Set out below are the ionisation energy and mean nearest-neighbour distance of 8 films that contain fluorine. Every value was calculated with the unnamed plane-wave code, using r2SCAN+rVV10.

| crystal | crystal structure | film | ionisation energy (eV) | mean nearest-neighbour distance (Å) |
|---|---|---|---|---|
| BaNiF6(11-20) | R-3m | 11.0 Å | 8.94 | 1.89 |
| NaMgF3(001) | Pnma | 5.4 Å | 8.18 | 1.98 |
| Cs2SiF6(110) | Fm-3m | 6.3 Å | 8.17 | 1.99 |
| SrGeF6(110) | Fm-3m | 8.9 Å | 8.10 | 1.87 |
| CaF2(110) | fluorite | 9.4 Å | 7.03 | 2.30 |
| CaClF(11-20) | P6_3/mmc | 9.8 Å | 6.76 | 2.42 |
| Cs3AlF6(110) | Fm-3m | 6.5 Å | 6.62 | 2.13 |
| Cs2PtBr4F2(110) | – | 8 Å, F at the surface | 6.07 | 2.47 |

The mean nearest-neighbour distance and the ionisation energy broadly move in opposite directions: where the one is larger, the other is usually lower. Compare NaMgF3(001) with SrGeF6(110). With 1.98 Å against 1.87 Å, NaMgF3(001) has a larger mean nearest-neighbour distance, yet its ionisation energy of 8.18 eV is higher than the 8.10 eV of SrGeF6(110).